This table contains 12 point defects in crystals that contain oxygen together with their defect formation energy and maximum shift of a host atom. None of the values were taken from elsewhere, since I calculated all of them with PET-OMat-S+D3(BJ) in UPET.

```
crystal,crystal structure,defect,defect formation energy (eV),max. shift of a host atom (Å)
SiO2,Fddd,"Si vacancy, cell of 35 atoms",16.0,0.723
AlIn3O6,R3,"H interstitial, cell of 41 atoms",0.7,0.234
ZrZnO3,R3c,"Zr-on-Zn antisite, cell of 40 atoms",-2.0,0.089
Al3InO6,R3,"In vacancy, cell of 39 atoms",7.7,0.242
GaInO3,R3c,"In-on-Ga antisite, cell of 40 atoms",0.9,0.149
MgO,rock salt,"Li interstitial, cell of 55 atoms",3.9,0.214
MgZn4Cd3O8,P3m1,"Cd vacancy, cell of 31 atoms",4.8,0.129
Sc3BiO6,R3,"Sc vacancy (site 2 of 3), cell of 39 atoms",10.7,0.421
Cu3BiSe2ClO8,Pmmn,"Cu-on-Se antisite, cell of 30 atoms",2.6,0.346
Zn2GeSnO6,R3,"Ge vacancy, cell of 39 atoms",10.0,0.317
TiSiO4,Cmmm,"Si vacancy, −2% biaxial strain in the (001) plane, cell of 23 atoms",13.0,0.470
Al2GaInO6,R3,"Al-on-In antisite, cell of 40 atoms",-3.4,0.234
```

I found the largest maximum shift of a host atom for the Si vacancy in SiO2, at 0.723 Å, while the smallest belongs to the Zr-on-Zn antisite in ZrZnO3, at 0.089 Å. When I compared the defect formation energy with the maximum shift of a host atom, a higher defect formation energy was most of the time linked to a larger maximum shift of a host atom. An example that breaks the pattern is the Cd vacancy in MgZn4Cd3O8 compared with the H interstitial in AlIn3O6. Its defect formation energy (4.8 eV) is higher than that of the H interstitial in AlIn3O6 (0.7 eV), and still its maximum shift of a host atom (0.129 Å) is smaller than the 0.234 Å of the H interstitial in AlIn3O6. I split the table into the 3 crystals that contain zinc and the rest. The first group has a mean maximum shift of a host atom of 0.178 Å, the second one of 0.337 Å.

For the defects, which are neutral, the energies are calculated with the pure elements as the source and sink of atoms.